The table below lists the density and lattice parameter a of 6 crystals with the rock-salt structure, calculated with r2SCAN+rVV10 in the unnamed plane-wave code. No calculation is needed for the mean atomic mass, which is fixed by the formula of each crystal.

```
crystal  density (g/cm³)   a (Å)  mean atomic mass (u)
GaBi                9.01  5.9004                   139
PbS                 7.58  5.9417                   120
GaSb                6.82  5.7126                    96
GaAs                6.43  5.3069                    72
GaP                 5.03  5.1039                    50
GaN                 7.45  4.2097                    42
```

Where a crystal has a larger lattice parameter a than another, its mean atomic mass is in most cases higher as well. A counterexample is given by PbS and GaBi. Although PbS has the larger lattice parameter a (5.9417 Å against 5.9004 Å), a lower mean atomic mass is obtained for it (120 u against 139 u). A steady increase in lattice parameter a is seen when one element is replaced by the next one down its group: GaN 4.2097 Å, GaP 5.1039 Å, GaAs 5.3069 Å, GaSb 5.7126 Å, GaBi 5.9004 Å.